## Calculated mean nearest-neighbour distance and density for crystals of space group P6_3/mcm that contain carbon

We calculated the mean nearest-neighbour distance and density of 6 crystals of space group P6_3/mcm that contain carbon with PBE, using VASP 6.6.1. The results are collected in the table. Unlike the other columns, the mean atomic mass followed directly from the formula.

```
crystal  mean nearest-neighbour distance (Å)  mean atomic mass (u)  density (g/cm³)
Li2CS3                                 2.031                    20            2.081
Li2CO3                                 1.587                    12            2.448
Ba3C                                   2.816                   106            3.643
Li2Se3C                                2.177                    44            3.792
Nb5C6                                  2.211                    49            6.742
Ta5C6                                  2.209                    89           12.309
```

The mean nearest-neighbour distance was largest for Ba3C (2.816 Å) and smallest for Li2CO3 (1.587 Å). In most cases, the crystals with the higher mean atomic mass also showed the larger mean nearest-neighbour distance. An exception to this was found in Ta5C6 compared with Nb5C6: 89 u against 49 u for the mean atomic mass, which is higher for Ta5C6, but 2.209 Å against 2.211 Å for the mean nearest-neighbour distance, which is smaller for Ta5C6.